Calculated values of mean nearest-neighbour distance and work function are given for 13 films that contain hafnium. The calculations used PBE in GPAW.

```
crystal	crystal structure	film	mean nearest-neighbour distance (Å)	work function (eV)
ZrHf2(11-20)	–	10 Å, Zr at the surface	3.053	3.1
Hf2Nb3C5(001)	–	11 Å, Hf at the surface	2.209	3.3
ZrHfNiP(010)	P2_1/m	7.2 Å	2.451	3.6
Hf2V3B5(110)	–	8 Å, Hf at the surface	2.144	3.8
HfNb2N3(10-10)	–	8 Å, Hf at the surface	2.172	3.9
HfNbC2(001)	–	9 Å, Nb at the surface	2.187	3.9
ZrHf2C3(10-10)	P-3m1	8.6 Å	2.200	3.9
Hf2VC3(100)	C2/m	13.5 Å	2.151	3.9
HfC(001)	rock salt	14.0 Å	2.284	4.0
HfTiSi2Ge2(100)	C2	8.8 Å	2.607	4.1
HfPtGe2(100)	Pmn2_1	5.8 Å	2.627	4.3
HfTiSi4(010)	Amm2	3.6 Å	2.440	4.5
ZrHf2TiO8(010)	Cmm2	3.4 Å	1.992	5.7
```

The data show no evident relation between the mean nearest-neighbour distance and the work function. The largest work function belongs to ZrHf2TiO8(010) and the smallest work function to ZrHf2(11-20). The 3 crystals that contain titanium have a mean work function of 4.8 eV, against 3.8 eV for the others.